We ran r2SCAN calculations in Quantum ESPRESSO 7.5 on 11 crystals that contain nickel and collected their Fermi velocity and degree of spin polarisation near the Fermi level in the table below. Keep in mind that the geometries were taken from a PBEsol relaxation done beforehand.

\begin{tabular}{lrrr}
\hline
crystal & structure & mean Fermi velocity (×10⁵ m/s) & degree of spin polarisation (\%) \\
\hline
FeNi & CsCl type & 3.17 & 77 \\
Fe2CoNi & P4/mmm & 3.68 & 70 \\
FeNi2 & CdI2 type & 4.15 & 65 \\
Ni2Pt & CdI2 type & 3.30 & 76 \\
Mn2NiPt & P4/mmm & 7.65 & 3 \\
NbCoNiIr & Pmmm & 4.30 & 42 \\
NbCoNiRu & Pmmm & 4.25 & 51 \\
FeCoNiPd & Pmmm & 4.20 & 51 \\
Ni2Pt & P-3m1 & 3.23 & 76 \\
MnFeCoNi & P4mm & 3.54 & 58 \\
NiPt & R-3m & 4.32 & 64 \\
\hline
\end{tabular}

The degree of spin polarisation near the Fermi level ranges from 3 % for Mn2NiPt up to 77 % for FeNi. There is a rough trend in the table: a higher Fermi velocity mostly comes with a lower degree of spin polarisation near the Fermi level. Take NiPt (Fermi velocity 4.32 ×10⁵ m/s, degree of spin polarisation near the Fermi level 64 %) and FeCoNiPd (Fermi velocity 4.20 ×10⁵ m/s, degree of spin polarisation near the Fermi level 51 %). The first has the higher Fermi velocity, but its degree of spin polarisation near the Fermi level is higher, which goes against the trend.